**Computed surface energy and mean nearest-neighbour distance for films that contain hafnium**

The surface energy and mean nearest-neighbour distance of the 14 films that contain hafnium in the following table are calculated values, obtained with MACE-MPA-0 as implemented in MACE 0.3.16.

\begin{tabular}{lrrrr}
\hline
crystal & crystal structure & film & surface energy (J/m²) & mean nearest-neighbour distance (Å) \\
\hline
HfRe2(10-10) & P6\_3/mmc & 9.0 Å & 2.7 & 2.6686 \\
HfGe2(001) & Cmcm & 9.4 Å & 1.4 & 2.6639 \\
HfTa2Si6(001) & C222 & 6.6 Å & 1.9 & 2.6065 \\
HfPdSi(010) & Pnma & 3.9 Å & 2.0 & 2.5849 \\
HfSi(100) & Pnma & 17.0 Å & 2.3 & 2.5469 \\
HfTaSi2(11-20) & R-3m & 5.5 Å & 1.7 & 2.5265 \\
HfTiSi4(110) & F222 & 6.3 Å & 2.0 & 2.5227 \\
HfVSi4(010) & Amm2 & 3.6 Å & 1.7 & 2.4790 \\
HfBe2(11-20) & P6/mmm & 11.3 Å & 2.1 & 2.3289 \\
Zr2HfCN2(010) & Immm & 9.2 Å & 1.7 & 2.2283 \\
HfTiC2(110) & P4/mmm & 6.7 Å & 2.0 & 2.2032 \\
HfNbCrN3(11-20) & P3m1 & 6.3 Å & 2.1 & 2.0608 \\
HfTi3N4(010) & C2/m & 7.6 Å & 2.5 & 2.0574 \\
HfTiO4(110) & C2/m & 7.2 Å & 0.5 & 1.9075 \\
\hline
\end{tabular}

No consistent pattern links the mean nearest-neighbour distance to the surface energy among the crystals listed. The surface energy is highest for HfRe2(10-10), at 2.7 J/m², and lowest for HfTiO4(110), at 0.5 J/m².